**Effective hole mass, effective electron mass and minimum direct gap of crystals of three elements**

The effective hole mass, effective electron mass and minimum direct gap given here for 15 crystals of three elements were obtained by calculation, with mBJ as the method and VASP as the code. These calculations start from structures relaxed in a preceding step with r2SCAN. The mean atomic mass is taken from the chemical formula and does not depend on the calculations.

| crystal | structure | hole mass (mₑ) | mean atomic mass (u) | electron mass (mₑ) | minimum direct gap (eV) |
|---|---|---|---|---|---|
| Ca3SiO | Imma | 0.15 | 33 | 0.136 | 0.47 |
| CuAg7O4 | R-3m | 0.68 | 74 | 1.246 | 0.60 |
| CaWSe4 | I4_1/a | 1.14 | 90 | 0.911 | 0.86 |
| NaAg7O4 | R-3m | 0.82 | 70 | 1.019 | 1.06 |
| Na4HgAs2 | R-3m | 0.96 | 63 | 0.282 | 1.81 |
| TaIrGe | half-Heusler | 0.67 | 149 | 0.285 | 1.83 |
| LuAgSe2 | P2_12_12_1 | 0.66 | 110 | 0.665 | 2.02 |
| Y2H2C | I-4m2 | 0.50 | 38 | 6.512 | 2.05 |
| ScBiO3 | I4/mcm | 0.88 | 60 | 0.365 | 2.13 |
| ZrGe2O6 | Immm | 1.62 | 37 | 0.374 | 2.66 |
| AlInS3 | R-3 | 0.84 | 48 | 0.212 | 2.72 |
| MgZn4O5 | P6_3mc | 1.47 | 37 | 0.374 | 2.90 |
| ScNbO4 | Cmmm | 2.38 | 34 | 0.956 | 3.11 |
| LiNbO3 | R-3c | 2.29 | 30 | 0.712 | 3.43 |
| Si3SnO8 | Immm | 1.53 | 28 | 0.391 | 5.19 |

The largest effective electron mass in this set belongs to Y2H2C (6.512 mₑ), and the smallest effective electron mass belongs to Ca3SiO (0.136 mₑ). No clear connection between the mean atomic mass and the effective electron mass can be seen in these results.